Calculated volumes per atom of crystals of space group Pmm2 that contain selenium

This memo collects calculated volumes per atom for 15 crystals of space group Pmm2 that contain selenium. The calculations were run with PET-OMat-S in UPET. The mean atomic mass in the table is not a result of the calculations. It follows directly from the formula.

| crystal | mean atomic mass (u) | volume per atom (Å³) |
|---|---|---|
| Hg4SeS3 | 122.19 | 27.90 |
| HgSnTeSe | 131.47 | 30.25 |
| KLuTeSe | 105.16 | 42.44 |
| Pb4Te2SeS | 149.38 | 32.07 |
| Cd2Ge2Te2SeS | 92.04 | 27.18 |
| Cd3HgSe2S2 | 94.99 | 28.19 |
| ZnCdSeS | 72.21 | 24.77 |
| Cu2ZnSnSe4 | 78.38 | 23.93 |
| CdHgTeSe | 129.89 | 33.46 |
| Mg3ZnSeS3 | 39.18 | 23.23 |
| MgMnSeS | 47.57 | 24.30 |
| MgMnTeSe | 71.45 | 29.52 |
| MgZnTeSe | 74.06 | 28.53 |
| Zn3HgTe2Se2 | 101.23 | 28.24 |
| MgSnSeS | 63.51 | 24.61 |

Of the crystals in the table, KLuTeSe has the largest volume per atom, at 42.44 Å³, and Mg3ZnSeS3 has the smallest, at 23.23 Å³. The volume per atom and the mean atomic mass mostly move in the same direction. A crystal with a larger volume per atom usually also has a higher mean atomic mass. One exception: MgMnTeSe has a larger volume per atom than Hg4SeS3 (29.52 Å³ against 27.90 Å³), while the mean atomic mass of MgMnTeSe is lower (71.45 u against 122.19 u). The 8 crystals that contain tellurium have a mean volume per atom of 31.46 Å³. For the others, the mean is 25.28 Å³.